Calculated lattice parameter a and formation energy of crystals of space group P31m that contain nitrogen

Calculations with LAK in VASP 6.6.1 gave the lattice parameter a and formation energy shown here for 11 crystals of space group P31m that contain nitrogen.

| crystal | a (Å) | formation energy (eV/atom) |
|---|---|---|
| Al6P5N | 6.483 | -0.80 |
| In6AsN5 | 6.439 | -0.15 |
| Sc6AsN5 | 6.417 | -1.72 |
| Y3Al2InN6 | 6.182 | -1.26 |
| ScAl2In3N6 | 5.922 | -0.85 |
| Al6AsN5 | 5.656 | -1.24 |
| ScAl2Ga3N6 | 5.627 | -1.17 |
| Al2Ga3InN6 | 5.617 | -0.91 |
| ScAl2B3N6 | 5.154 | -0.95 |
| AlGa2B3N6 | 5.019 | -0.71 |
| Al2GaB3N6 | 4.993 | -0.88 |

The data give no consistent trend of lattice parameter a with formation energy. Mean lattice parameter a: 5.055 Å for the 3 crystals that contain boron, 6.043 Å for the rest.